### Results for crystals of two elements: heat capacity at 300 K, Debye temperature and linear thermal expansion coefficient at 300 K

This table contains 9 crystals of two elements together with their heat capacity at 300 K, Debye temperature and linear thermal expansion coefficient at 300 K. None of the values were taken from elsewhere, since I calculated all of them with PBE in Quantum ESPRESSO.

```
crystal,structure,isobaric heat capacity at 300 K (J/(K·mol of atoms)),elastic Debye temperature (K),linear thermal expansion at 300 K (×10⁻⁶/K)
ZrC,rock salt,19.27,697.44,5.9
CdS,zinc blende,23.40,219.27,5.7
ScS,rock salt,23.53,489.72,13.9
Ca2Si,antifluorite,23.89,375.15,14.3
LaS,rock salt,24.20,304.98,10.7
CaSe,rock salt,24.40,325.41,15.8
K2O,antifluorite,24.93,275.87,35.1
YSe,rock salt,25.01,267.69,14.4
Rb2Te,antifluorite,25.67,117.49,30.6
```

- As far as I can see, the linear thermal expansion coefficient at 300 K tends to be larger where the heat capacity at 300 K is higher, with some exceptions.
- For CdS and ZrC, the relation is reversed. The heat capacity at 300 K of CdS is higher (23.40 J/(K·mol of atoms) against 19.27 J/(K·mol of atoms)), but its linear thermal expansion coefficient at 300 K is smaller (5.7 ×10⁻⁶/K against 5.9 ×10⁻⁶/K).
- Of all the crystals in the table, Rb2Te has the highest heat capacity at 300 K (25.67 J/(K·mol of atoms)) and ZrC the lowest (19.27 J/(K·mol of atoms)).
- The heat capacity at 300 K is almost equal for K2O (24.93 J/(K·mol of atoms)) and YSe (25.01 J/(K·mol of atoms)). Their linear thermal expansion coefficient at 300 K, however, differs clearly: 35.1 ×10⁻⁶/K for K2O and 14.4 ×10⁻⁶/K for YSe.